The table below lists the minimum direct gap and mean nearest-neighbour distance of 11 crystals of two elements, which we calculate with r2SCAN+rVV10 in VASP. Unlike the other values, the mean atomic mass follows from the formula and requires no calculation.

\begin{tabular}{lrrr}
\hline
crystal & minimum direct gap (eV) & mean nearest-neighbour distance (Å) & mean atomic mass (u) \\
\hline
HfS2 (P2\_1/m) & 1.66 & 2.55 & 81 \\
La2Se3 (R-3m) & 2.53 & 2.95 & 103 \\
SiBr4 (P-43m) & 3.97 & 2.20 & 70 \\
SiGe (P3m1) & 1.15 & 2.38 & 50 \\
SnO2 (rutile) & 1.77 & 2.05 & 50 \\
ZrO2 (P4\_2/nmc) & 4.67 & 2.08 & 41 \\
Cs2S3 (Cmc2\_1) & 1.71 & 2.62 & 72 \\
RuSe2 (Pnnm) & 1.36 & 2.46 & 86 \\
GaS (R-3m) & 2.06 & 2.33 & 51 \\
SiS2 (CdI2 type) & 2.32 & 2.30 & 31 \\
Sb2Te3 (P-3m1) & 0.43 & 3.03 & 125 \\
\hline
\end{tabular}

On the whole, the mean nearest-neighbour distance rises with the mean atomic mass, with some exceptions. Compared with SiGe, SiBr4 has a higher mean atomic mass, 70 u against 50 u, but a mean nearest-neighbour distance that is smaller, 2.20 Å against 2.38 Å.